**Results for crystals of space group P-6m2: density of states near the Fermi level, mean nearest-neighbour distance, formation energy and density**

The table below lists density of states near the Fermi level, mean nearest-neighbour distance, formation energy and density for 7 crystals of space group P-6m2, all calculated with LDA in SIESTA.

```
crystal  DOS within 0.2 eV of the Fermi level (states/eV per atom)  mean nearest-neighbour distance (Å)  formation energy (eV/atom)  density (g/cm³)
TaCo6Mo                                                       0.94                                 2.44                       −0.27             11.9
TaVCN                                                         0.46                                 2.05                       −0.98              9.5
TaMoTe4                                                       0.54                                 2.75                       −0.24              8.7
LiCd7                                                         0.24                                 2.93                       −0.06              8.7
MoSnTe4                                                       0.39                                 2.90                       −0.05              7.5
ZrTaS4                                                        0.45                                 2.50                       −1.44              5.7
BeSiN2                                                        0.11                                 1.68                       −0.60              2.9
```

The formation energy is highest for MoSnTe4, at −0.05 eV/atom, and lowest for ZrTaS4, at −1.44 eV/atom. Sorting by mean nearest-neighbour distance mostly sorts by formation energy as well: crystals with a larger mean nearest-neighbour distance generally show a higher formation energy. ZrTaS4 goes against this: its mean nearest-neighbour distance is larger than that of BeSiN2 (2.50 Å against 1.68 Å), yet its formation energy is lower (−1.44 eV/atom against −0.60 eV/atom). Averaged over the 3 crystals that contain molybdenum, the formation energy is −0.19 eV/atom. The others average −0.77 eV/atom.